# Calculated Young's modulus, volume per atom, elastic constant C44 and elastic constant C11 for crystals with the Heusler structure

UPET 0.3.1 calculations at the PET-OMat-S level provide the Young's modulus, volume per atom, elastic constant C44 and elastic constant C11 listed here for 9 crystals with the Heusler structure.

| crystal | Young's modulus (GPa) | volume per atom (Å³) | C44 (GPa) | C11 (GPa) |
|---|---|---|---|---|
| Ac2ZnSn | 43.4 | 32.337 | 23 | 55.02 |
| Li2AgAu | 30.5 | 15.578 | 33 | 49.50 |
| Li2AgSn | 46.8 | 17.363 | 39 | 47.91 |
| LiAlAg2 | 89.0 | 15.909 | 55 | 94.05 |
| TiCo2Hg | 112.6 | 14.003 | 58 | 187.03 |
| LiIn2Ir | 95.0 | 17.516 | 65 | 117.26 |
| Ga2CoCu | 81.1 | 12.795 | 68 | 142.63 |
| LiNi2Ge | 99.0 | 11.370 | 99 | 137.22 |
| ZnNi2Cu | 133.9 | 11.591 | 120 | 174.56 |

With 32.337 Å³, Ac2ZnSn has the largest volume per atom listed, while LiNi2Ge has the smallest at 11.370 Å³. As a rule, a larger volume per atom goes with a lower elastic constant C44 in this table, though not in every case. Not every pair follows this. For LiIn2Ir, the volume per atom is larger than for Li2AgAu (17.516 Å³ against 15.578 Å³), but the elastic constant C44 is higher (65 GPa against 33 GPa).